Calculated longitudinal speed of sound and density of 8 crystals that contain oxygen are given below. Method: LDA. Program: CP2K.

| crystal | longitudinal speed of sound (km/s) | density (g/cm³) |
|---|---|---|
| SiGeO4 (F-43m) | 8.75 | 2.5 |
| ZrO2 (fluorite) | 8.20 | 6.5 |
| YAlO3 (Imma) | 8.01 | 5.6 |
| RbAsO3 (cubic perovskite) | 6.97 | 6.0 |
| CsBiO3 (cubic perovskite) | 4.78 | 8.0 |
| Cd2BiSbO6 (R3) | 4.69 | 8.0 |
| SnO (rock salt) | 4.54 | 7.1 |
| CdO (wurtzite) | 4.40 | 6.7 |

In most cases, the higher the longitudinal speed of sound, the lower the density. The tendency does not hold for CsBiO3 and CdO. Although the longitudinal speed of sound of CsBiO3 (4.78 km/s) is higher than that of CdO (4.40 km/s), its density (8.0 g/cm³) is higher than that of CdO (6.7 g/cm³). SiGeO4 has the highest longitudinal speed of sound in the table (8.75 km/s), CdO the lowest (4.40 km/s).